**Calculated work function and mean nearest-neighbour distance of films with (111) faces**

Listed here are 8 films with (111) faces together with their work function and mean nearest-neighbour distance, which were computed with PBEsol using GPAW 26.7.0.

```
crystal     crystal structure                     film  work function (eV)  mean nearest-neighbour distance (Å)
Sn(111)                     –   8 Å, Sn at the surface                 3.7                               3.1557
Mo(111)                   bcc                    5.4 Å                 4.1                               2.5101
Fe3Ge(111)                  –   8 Å, Fe at the surface                 4.8                               2.4965
Cu(111)                     –   8 Å, Cu at the surface                 4.9                               2.5116
Zr(111)                     –  10 Å, Zr at the surface                 4.4                               3.0415
Ag(111)                   fcc                   18.7 Å                 4.5                               2.8519
Co(111)                     –   8 Å, Co at the surface                 5.2                               2.4030
W(111)                  Pm-3n                    6.9 Å                 4.5                               2.5943
```

Of all the crystals in the table, Co(111) shows the largest work function (5.2 eV) and Sn(111) the smallest (3.7 eV). In general, a larger work function goes along with a smaller mean nearest-neighbour distance in this set. This is not without exceptions. Ag(111), whose work function of 4.5 eV is larger than that of Mo(111) (4.1 eV), has a mean nearest-neighbour distance of 2.8519 Å, which is larger than the 2.5101 Å of Mo(111).